# Films with (110) faces, calculated surface energy, band gap and mean nearest-neighbour distance

Calculated values (HSE06, the unnamed code) of the surface energy, band gap and mean nearest-neighbour distance for 10 films with (110) faces follow.

| crystal | crystal structure | film | surface energy (J/m²) | band gap (eV) | mean nearest-neighbour distance (Å) |
|---|---|---|---|---|---|
| Ca2Ge3O8(110) | C2/m | 5.1 Å | 0.797 | 4.87 | 1.8335 |
| Bi2SeO6(110) | Ccce | 5.3 Å | 0.105 | 4.38 | 1.8534 |
| SrGeF6(110) | Fm-3m | 5.9 Å | 0.491 | 7.55 | 1.8598 |
| ScTaO4(110) | P2/c | 11.0 Å | 1.523 | 4.91 | 1.9043 |
| NbBiO4(110) | Cmc2_1 | 11.3 Å | 0.428 | 3.87 | 1.9655 |
| Mg2SbN3(110) | Cmc2_1 | 10.2 Å | 1.761 | 2.36 | 1.9726 |
| CuBSe2(110) | I-42d | 3.7 Å | 0.178 | 2.94 | 2.0461 |
| IrGeP(110) | Pmn2_1 | 10.1 Å | 1.517 | 0.00 | 2.3197 |
| GaAlSb2(110) | I-42d | 17.4 Å | 0.593 | 1.16 | 2.6529 |
| HgZnTe2(110) | I-42d | 11.1 Å | 0.200 | 1.69 | 2.6706 |

- Band gap ranges from 0.00 eV for IrGeP(110) to 7.55 eV for SrGeF6(110).
- Where the band gap is larger, the mean nearest-neighbour distance is mostly smaller.
- SrGeF6(110) goes against this: its band gap is larger than that of Ca2Ge3O8(110) (7.55 eV against 4.87 eV), yet its mean nearest-neighbour distance is larger (1.8598 Å against 1.8335 Å).
- Likewise, ScTaO4(110) and Bi2SeO6(110) do not follow the trend. Of the two, ScTaO4(110) has the larger band gap (4.91 eV against 4.38 eV), while its mean nearest-neighbour distance, 1.9043 Å, is larger than the 1.8534 Å of Bi2SeO6(110).
- For the 4 crystals that contain oxygen, the mean band gap is 4.51 eV, against 2.62 eV for the others.